We computed maximum atomic spin moment, volume per atom and formation energy with PBE in VASP for 9 crystals that contain niobium, and the table gives the results. Keep in mind that volumes from PBE tend to be slightly larger than measured ones, which makes the densities slightly too low.

| crystal | max. spin moment of an atom (μB) | volume per atom (Å³) | formation energy (eV/atom) |
|---|---|---|---|
| TaNb2VO8 (P2/m) | 0.16 | 11.60 | -2.537 |
| Nb4Co4Si7 (I4/mmm) | 0.00 | 13.17 | -0.686 |
| NbV4Pd4P4 (I4/m) | 0.00 | 14.21 | -0.601 |
| NbAlNi (Amm2) | 0.00 | 14.29 | -0.432 |
| NbCr6Ru6B8 (P6/m) | 0.68 | 10.25 | -0.325 |
| Nb4FeGe (P4/mcc) | 0.00 | 16.70 | -0.215 |
| Nb3Cr2Al2Ga11 (Cmmm) | 2.27 | 15.66 | -0.211 |
| Ta11Nb2Cr6Fe7 (R-3m) | 1.63 | 14.76 | -0.113 |
| Nb6Zn16Fe6Cu (Fm-3m) | 2.25 | 14.53 | 0.045 |

- For the volume per atom, the extremes are Nb4FeGe (16.70 Å³) and NbCr6Ru6B8 (10.25 Å³).
- The volume per atom and the formation energy tend to go up together: where the volume per atom is larger, the formation energy is mostly higher as well.
- The tendency does not hold for Nb4FeGe compared with Nb6Zn16Fe6Cu. Although the volume per atom of Nb4FeGe is larger, at 16.70 Å³ against 14.53 Å³, its formation energy of -0.215 eV/atom is lower than the 0.045 eV/atom of Nb6Zn16Fe6Cu.